The table lists the minimum direct gaps of 18 crystals of three elements, calculated with optB86b-vdW in VASP 6.6.1. Before these calculations, the structures were relaxed with PBE. Mean atomic masses are obtained from the formulas, independently of any calculation.

| crystal | structure | minimum direct gap (eV) | mean atomic mass (u) |
|---|---|---|---|
| GaAlN2 | P4/mmm | 1.998 | 31 |
| NaYF4 | R-3m | 6.728 | 31 |
| Sc4GaN5 | R-3m | 1.358 | 32 |
| HfSi3O8 | P-4 | 4.783 | 33 |
| NaNbO3 | R3c | 2.851 | 33 |
| AlGa3O6 | R3 | 3.217 | 33 |
| SrTiO3 | P4mm | 2.398 | 37 |
| Ga3InO6 | R-3 | 1.922 | 42 |
| SrZrO3 | I4/mcm | 3.727 | 45 |
| SnTe2O6 | Pa-3 | 3.263 | 52 |
| WSnO5 | Pm | 1.119 | 55 |
| Sr4HfO6 | R-3c | 3.764 | 57 |
| PbTiO3 | P4mm | 2.917 | 61 |
| BiFeO3 | R3c | 0.958 | 63 |
| Hf2SiN4 | I-42d | 1.716 | 63 |
| La2SO2 | P-3m1 | 3.112 | 68 |
| Ba2I2O | Ibam | 3.173 | 109 |
| Ba2SeI2 | Ibam | 2.557 | 121 |

Between the mean atomic mass and the minimum direct gap there is no clear relation in this data. Averaged over the 3 crystals that contain nitrogen, the minimum direct gap is 1.691 eV. Averaged over the others, it is 3.099 eV. In the table, NaYF4 has the largest minimum direct gap, at 6.728 eV, and BiFeO3 has the smallest minimum direct gap, at 0.958 eV.